This table gives calculated values of the formation energies for 12 crystals of four elements, obtained with PBEsol in SIESTA 5.4.2. The mean atomic mass follows from the formula of each crystal and therefore does not depend on the calculations.

```
crystal,structure,mean atomic mass (u),formation energy (eV/atom)
BaSrZr2O6,Amm2,50,-3.51
ScTiAl2O6,R3,24,-3.17
Ba2LaNbO6,P4/mmm,60,-2.98
YSc3GaN5,I4mm,36,-1.83
Mg2ZnCd5O8,Cm,50,-1.52
AlRuBi2O6,P4/mmm,64,-1.47
Pb2Sb3AsO12,P312,58,-1.25
HfCoNiSi2,Cmme,70,-0.82
NbWCN,P4/mmm,76,-0.48
WMoSi2Ge2,Cm,80,-0.28
ZnSnBiP,Pmm2,106,0.11
Cu8Te3SeS4,Cmm2,69,0.19
```

As a rule, a higher mean atomic mass goes with a higher formation energy, though not in every case. The tendency does not hold for Ba2LaNbO6 and Mg2ZnCd5O8. The mean atomic mass of Ba2LaNbO6, 60 u, is higher than that of Mg2ZnCd5O8, 50 u, but its formation energy, −2.98 eV/atom, is lower than the −1.52 eV/atom of Mg2ZnCd5O8.